## How crystals of space group R-3m that contain nitrogen differ in Young's modulus and elastic constant C12

Calculations with SevenNet-0 in SevenNet give the Young's modulus and elastic constant C12 of 16 crystals of space group R-3m that contain nitrogen, collected in the table below.

| crystal | Young's modulus (GPa) | C12 (GPa) |
|---|---|---|
| Y3InN4 | 159.11 | 104.0 |
| Hf5CN4 | 275.95 | 194.2 |
| Zr3Ge3N8 | 205.29 | 162.8 |
| ScAlN2 | 285.52 | 225.2 |
| ScGaN2 | 234.34 | 153.1 |
| Ba2IN | 38.18 | 27.4 |
| NaN3 | 31.58 | 12.1 |
| Zr3Si3N8 | 197.47 | 180.9 |
| Sc6InN7 | 234.30 | 117.9 |
| Sc3In2N5 | 208.88 | 121.1 |
| MgGeN2 | 241.76 | 136.1 |
| Zr2SeN | 163.94 | 87.4 |
| Ge3Sn3N8 | 211.71 | 116.1 |
| BaZrN2 | 184.65 | 92.7 |
| Zr3Sn3N8 | 179.28 | 135.3 |
| YGa4N5 | 195.30 | 179.6 |

Looking at Young's modulus alone, ScAlN2 leads with 285.52 GPa, and NaN3 trails with 31.58 GPa. By and large, the higher the elastic constant C12, the higher the Young's modulus. YGa4N5 and Sc6InN7 go against this tendency. YGa4N5 has the higher elastic constant C12 (179.6 GPa against 117.9 GPa), yet its Young's modulus is lower than that of Sc6InN7: 195.30 GPa compared with 234.30 GPa. In the series Zr3Si3N8 197.47 GPa, Zr3Ge3N8 205.29 GPa, Zr3Sn3N8 179.28 GPa, only one element changes, moving down its group, yet the Young's modulus neither rises nor falls all the way.